**A table of formation energy, longitudinal speed of sound and lattice parameter a for crystals of the Cu3Au type**

Using SIESTA with AM05, the formation energy, longitudinal speed of sound and lattice parameter a were calculated for 9 crystals of the Cu3Au type, and the table below gives the values. The mean atomic mass follows from the chemical formula alone and is not a result of the calculations.

| crystal | formation energy (eV/atom) | mean atomic mass (u) | longitudinal speed of sound (km/s) | a (Å) |
|---|---|---|---|---|
| NaPb3 | −0.1271 | 161 | 2.28 | 4.8926 |
| LiLa3 | 0.1564 | 106 | 2.65 | 5.0477 |
| NaIn3 | −0.0917 | 92 | 2.82 | 4.6482 |
| NaCd3 | −0.0150 | 90 | 2.96 | 4.4427 |
| NaSn3 | −0.1232 | 95 | 3.02 | 4.7051 |
| AuPt3 | 0.0686 | 196 | 3.98 | 3.9556 |
| Cu3Ag | 0.0946 | 75 | 4.83 | 3.7028 |
| Ni3Au | 0.1440 | 93 | 4.88 | 3.6324 |
| Co3Au | 0.2329 | 93 | 5.02 | 3.6386 |

Where the lattice parameter a is larger, the longitudinal speed of sound is mostly lower. Against this trend, LiLa3 has a larger lattice parameter a than NaPb3 (5.0477 Å and 4.8926 Å), but a longitudinal speed of sound that is higher, 2.65 km/s as opposed to 2.28 km/s. Averaged over the 3 crystals that contain gold, the longitudinal speed of sound is 4.63 km/s. For the remaining crystals the mean is 3.09 km/s.